The work function, mean nearest-neighbour distance and surface energy of 12 films that contain nitrogen were calculated with the unnamed plane-wave code at the PBE level and are collected in the table.

<table>
<tr><th>crystal</th><th>crystal structure</th><th>film</th><th>work function (eV)</th><th>mean nearest-neighbour distance (Å)</th><th>surface energy (J/m²)</th></tr>
<tr><td>VRuN(100)</td><td>I-4m2</td><td>8.1 Å</td><td>4.2</td><td>2.00</td><td>1.453</td></tr>
<tr><td>Ti2N(001)</td><td>rutile</td><td>7.6 Å</td><td>3.2</td><td>2.01</td><td>2.682</td></tr>
<tr><td>TiWCN(11-20)</td><td>P3m1</td><td>5.8 Å</td><td>4.2</td><td>2.04</td><td>2.984</td></tr>
<tr><td>ZrTi2N3(010)</td><td>Immm</td><td>8.8 Å</td><td>2.6</td><td>2.09</td><td>1.278</td></tr>
<tr><td>NbMo2CN2(11-20)</td><td>P3m1</td><td>8.8 Å</td><td>4.3</td><td>2.11</td><td>2.518</td></tr>
<tr><td>TiNb3N4(11-20)</td><td>P-6m2</td><td>7.4 Å</td><td>4.0</td><td>2.11</td><td>2.682</td></tr>
<tr><td>TaMoCN(11-20)</td><td>P3m1</td><td>8.8 Å</td><td>3.9</td><td>2.11</td><td>2.479</td></tr>
<tr><td>TaNb2N3(10-10)</td><td>R32</td><td>5.9 Å</td><td>4.1</td><td>2.12</td><td>2.880</td></tr>
<tr><td>HfTiN2(001)</td><td>Pmmn</td><td>10.5 Å</td><td>3.7</td><td>2.17</td><td>2.302</td></tr>
<tr><td>ZrHfCN(11-20)</td><td>R3m</td><td>9.8 Å</td><td>3.2</td><td>2.21</td><td>3.073</td></tr>
<tr><td>Y2Sc2InN5(100)</td><td>C2/m</td><td>14.4 Å</td><td>3.1</td><td>2.21</td><td>2.587</td></tr>
<tr><td>AlW2N(10-10)</td><td>P6_3/mmc</td><td>12.3 Å</td><td>4.4</td><td>2.25</td><td>2.105</td></tr>
</table>

The surface energy and the mean nearest-neighbour distance do not appear to be related here in any clear way.